Calculated elastic constant C44, shear modulus, density and Debye temperature for crystals of two elements

For 9 crystals of two elements, elastic constant C44, shear modulus, density and Debye temperature were calculated with SevenNet-0 in SevenNet. The table sums up what came out.

\begin{tabular}{lrrrrr}
\hline
crystal & structure & C44 (GPa) & shear modulus (GPa) & density (g/cm³) & elastic Debye temperature (K) \\
\hline
FePt3 & Cu3Au type & 79.20 & 56.22 & 18.201 & 242.2 \\
GeO2 & P3\_221 & 32.28 & 25.76 & 4.045 & 341.8 \\
TiAl & P4/mmm & 40.63 & 24.63 & 3.831 & 337.5 \\
WSi2 & P6\_222 & 45.38 & 41.21 & 9.723 & 290.7 \\
AlCu & R-3m & 41.70 & 31.36 & 5.478 & 335.4 \\
MnCo3 & P-6m2 & 83.24 & 94.53 & 9.290 & 486.9 \\
Al7Pt3 & Im-3m & 13.92 & 20.02 & 7.513 & 214.1 \\
FePd3 & Cu3Au type & 75.32 & 47.70 & 10.509 & 290.9 \\
TiO2 & I4\_1/amd & 41.44 & 49.00 & 3.766 & 533.0 \\
\hline
\end{tabular}

In most cases a higher shear modulus goes along with a higher elastic constant C44. The trend breaks for TiO2 and WSi2. With 49.00 GPa against 41.21 GPa, the shear modulus of TiO2 is higher, while its elastic constant C44 of 41.44 GPa is lower than the 45.38 GPa of WSi2. If we split the table, the 3 crystals that contain aluminium come to 32.08 GPa on average for elastic constant C44, and the remaining ones to 59.48 GPa.